## Density and band gap of crystals of space group P3m1 that contain arsenic

This table lists the density and band gap of 9 crystals of space group P3m1 that contain arsenic, which I calculated with WC in Quantum ESPRESSO.

```
crystal	density (g/cm³)	band gap (eV)
AlGa2InAs2N2	5.4	0.000
Ga2SbAs	5.5	0.000
AlGaSbAs	4.7	0.000
Al2SbAs	4.0	0.384
Ga2BSbAs2	5.5	0.661
Al2InAs3	4.5	0.821
BaMg2AsP	3.8	1.018
CaMg2AsP	2.9	1.216
SrMg2AsP	3.4	1.276
```

In the series CaMg2AsP 1.216 eV, SrMg2AsP 1.276 eV, BaMg2AsP 1.018 eV, only one element changes, moving down a group of the periodic table, but the band gap neither rises nor falls all the way. On the whole, a larger band gap goes with a lower density in this table.

Compare Ga2BSbAs2 with AlGaSbAs. With 0.661 eV against 0.000 eV, Ga2BSbAs2 has a larger band gap, yet its density of 5.5 g/cm³ is higher than the 4.7 g/cm³ of AlGaSbAs. The mean band gap comes to 1.170 eV over the 3 crystals that contain phosphorus, and to 0.311 eV over all others.